**Table of computed shear modulus, density and minimum optical phonon frequency for crystals that contain vanadium**

Calculations with PET-OMAD-S in UPET provided the shear modulus, density and minimum optical phonon frequency of the 9 crystals that contain vanadium collected in the following table.

| crystal | structure | shear modulus (GPa) | density (g/cm³) | min. optical phonon at Γ (cm⁻¹) |
|---|---|---|---|---|
| Ta4VC5 | R-3m | 167.9 | 13.19 | 82 |
| Ta3VC4 | Pmmm | 167.1 | 12.72 | 67 |
| V4W3 | I4/mmm | 53.5 | 12.68 | 52 |
| VWN | P4/nmm | 135.0 | 12.67 | 113 |
| HfV2CN2 | P3m1 | 160.4 | 9.23 | 130 |
| Ta2VSi6 | C222 | 127.8 | 7.80 | 126 |
| VWSi4 | P4/mmm | 152.7 | 7.42 | 173 |
| TiVGa5 | Pmc2_1 | 66.2 | 6.88 | 74 |
| V4AgBiO12 | P-1 | 25.4 | 4.42 | 60 |

The shear modulus and the density vary largely in the same direction: a higher shear modulus usually coincides with a higher density. VWSi4 and V4W3 do not follow the tendency. The shear modulus is 152.7 GPa for VWSi4 and 53.5 GPa for V4W3, so higher for VWSi4, while the density of VWSi4 (7.42 g/cm³) is lower than that of V4W3 (12.68 g/cm³). On average, the shear modulus is 165.1 GPa for the 3 crystals that contain carbon and 93.4 GPa for the others. The highest shear modulus in the table belongs to Ta4VC5, with 167.9 GPa. The lowest shear modulus is that of V4AgBiO12, with 25.4 GPa.